# Computed distance to the site's neighbours and substitution energy for gallium-doped crystals

The table lists 8 gallium-doped crystals with their distance to the site's neighbours and substitution energy. All values were calculated with MACE-MPA-0 in MACE.

```
crystal,crystal structure,defect,mean distance to neighbours (Å),substitution energy (eV)
Al10CoMo,R-3,"Ga-doped, cell of 48 atoms",2.82,1.413
Al10WMo,P312,"Ga-doped, cell of 36 atoms",2.78,0.233
CuAuSnBi,P3m1,"Ga-doped, cell of 36 atoms",2.78,0.156
Mn3Ge,P6_3/mmc,"Ga-doped, cell of 24 atoms",2.58,0.153
Zn2Cd2HgS5,R3m,"Ga-doped, cell of 40 atoms",2.38,0.551
MnCoB4,Pmm2,"Ga-doped, cell of 24 atoms",2.20,2.421
Si5SnC6,P3m1,"Ga-doped, cell of 36 atoms",2.05,1.269
RuO2,P4_2/mnm,"Ga-doped, cell of 24 atoms",2.02,-1.197
```

No clear link between the distance to the site's neighbours and the substitution energy appears in these results. Ga-doped Si5SnC6 and Ga-doped RuO2 are close in distance to the site's neighbours, at 2.05 Å and 2.02 Å. In substitution energy they are far apart, at 1.269 eV and −1.197 eV. The largest distance to the site's neighbours belongs to Ga-doped Al10CoMo, at 2.82 Å. The smallest belongs to Ga-doped RuO2, at 2.02 Å. All defects here are neutral. The energies refer to exchange of atoms with the pure elements.